### Computed degree of spin polarisation near the Fermi level and density of states near the Fermi level for a set of crystals of space group P-62m

The table lists the degree of spin polarisation near the Fermi level and density of states near the Fermi level of 12 crystals of space group P-62m, calculated with PBE in CP2K. Structural relaxation had been carried out beforehand with PBEsol, and those structures were used without change.

| crystal | degree of spin polarisation (%) | DOS within 0.2 eV of the Fermi level (states/eV per atom) |
|---|---|---|
| MnNiP | 56 | 0.610 |
| Mn2P | 53 | 0.814 |
| NbMnGe | 45 | 0.995 |
| CrGaP | 1 | 0.688 |
| Hf3Co3SiGe2 | 8 | 0.640 |
| CoWGe | 25 | 0.957 |
| MnCoP | 44 | 0.473 |
| CoMoGe | 19 | 0.868 |
| NbMnPb | 4 | 0.738 |
| CrNiP | 24 | 0.806 |
| MnRuAs | 40 | 0.412 |
| Fe2P | 64 | 0.786 |

No clear relation between the degree of spin polarisation near the Fermi level and the density of states near the Fermi level was found in this table. The degree of spin polarisation near the Fermi level was highest for Fe2P (64 %) and lowest for CrGaP (1 %).